Listed here are 7 films with (111) faces and their surface energy and maximum atomic spin moment, each value calculated by FLEUR with PBEsol.

```
crystal,crystal structure,film,surface energy (J/m²),max. spin moment of an atom (μB)
Ni(111),fcc,4.0 Å,2.30,0.724
Fe(111),bcc,4.8 Å,3.28,2.764
Fe3Pt(111),Cu3Au type,8.5 Å,2.27,2.813
FeNi3(111),Cu3Au type,8.1 Å,2.39,2.904
FePt3(111),Cu3Au type,8.9 Å,1.90,3.248
FePd3(111),Cu3Au type,11.0 Å,1.80,3.320
EuF2(111),fluorite,13.3 Å,0.36,6.805
```

On the whole, maximum atomic spin moment runs against surface energy: the higher the surface energy, the smaller the maximum atomic spin moment, with exceptions. Fe(111) and Ni(111) go against this: Fe(111) has the higher surface energy (3.28 J/m² against 2.30 J/m²) but the larger maximum atomic spin moment (2.764 μB against 0.724 μB). Of all entries, EuF2(111) has the largest maximum atomic spin moment, 6.805 μB, and Ni(111) the smallest maximum atomic spin moment, 0.724 μB.